# Crystals that contain phosphorus and their calculated density and mean nearest-neighbour distance

Calculations with PBEsol in Quantum ESPRESSO supply the density and mean nearest-neighbour distance of the 9 crystals that contain phosphorus shown below. Unlike the other columns, the mean atomic mass requires no calculation, being fixed by the formula.

| crystal | density (g/cm³) | mean nearest-neighbour distance (Å) | mean atomic mass (u) |
|---|---|---|---|
| In8As7P (I-42m) | 5.49 | 2.61 | 92.12 |
| Nb3P (I-42m) | 8.00 | 2.56 | 77.42 |
| Pb2PH (P3m1) | 8.14 | 2.54 | 111.60 |
| Al3GaAs2P2 (Pm) | 3.49 | 2.39 | 45.31 |
| Al2Ga3As2P3 (Imm2) | 3.96 | 2.39 | 50.59 |
| TiCrP (P-62m) | 5.84 | 2.38 | 43.61 |
| Fe2P (P-62m) | 7.39 | 2.23 | 47.55 |
| TaNb3P2N2 (Pm) | 8.63 | 2.19 | 68.70 |
| InPN2 (P3m1) | 5.01 | 1.80 | 43.45 |

At the upper end of the range in mean nearest-neighbour distance stands In8As7P, with 2.61 Å. At the lower end stands InPN2, with 1.80 Å. Crystals with a higher mean atomic mass tend, on the whole, to have a larger mean nearest-neighbour distance as well. Compare TaNb3P2N2 and Al3GaAs2P2: the mean atomic mass is higher for TaNb3P2N2 (68.70 u against 45.31 u), whereas the mean nearest-neighbour distance of TaNb3P2N2 is smaller (2.19 Å against 2.39 Å). This does not follow the tendency. With respect to mean atomic mass, TiCrP and InPN2 are almost alike, at 43.61 u and 43.45 u. With respect to mean nearest-neighbour distance, they are not: 2.38 Å against 1.80 Å.